### Films that contain nickel, calculated mean nearest-neighbour distance and work function

We calculated mean nearest-neighbour distance and work function for 10 films that contain nickel with PBEsol. The unnamed code was used for all runs. The results are listed below.

| crystal | crystal structure | film | mean nearest-neighbour distance (Å) | work function (eV) |
|---|---|---|---|---|
| NiBi(11-20) | NiAs type | 8.2 Å | 2.59 | 4.4 |
| YNi(001) | Pnma | 8.1 Å | 2.57 | 3.2 |
| Y2CoNiGe(100) | – | 8 Å, Co at the surface | 2.52 | 3.6 |
| CoNiRuGe6(110) | Imm2 | 9.8 Å | 2.42 | 4.8 |
| Fe3Co3NiPd2(10-10) | P31m | 11.5 Å | 2.42 | 4.5 |
| Ni4Mo(101) | I4/m | 6.0 Å | 2.40 | 4.9 |
| Ni2Cu5(100) | C2/m | 4.1 Å | 2.40 | 4.7 |
| FeCoNi(010) | Imm2 | 3.5 Å | 2.38 | 4.8 |
| NiPtGe(100) | Pmmn | 5.6 Å | 2.35 | 5.0 |
| NiSi2(111) | – | 12 Å, Si at the surface | 2.31 | 4.6 |

A larger mean nearest-neighbour distance tends to go with a smaller work function. This is a tendency, not a strict rule. Ni4Mo(101) and NiSi2(111) go against this tendency. Ni4Mo(101) has the larger mean nearest-neighbour distance of the two (2.40 Å against 2.31 Å). Yet its work function is larger: 4.9 eV against 4.6 eV. For NiPtGe(100) the work function is 5.0 eV, the largest value here. For YNi(001) it is 3.2 eV, the smallest value.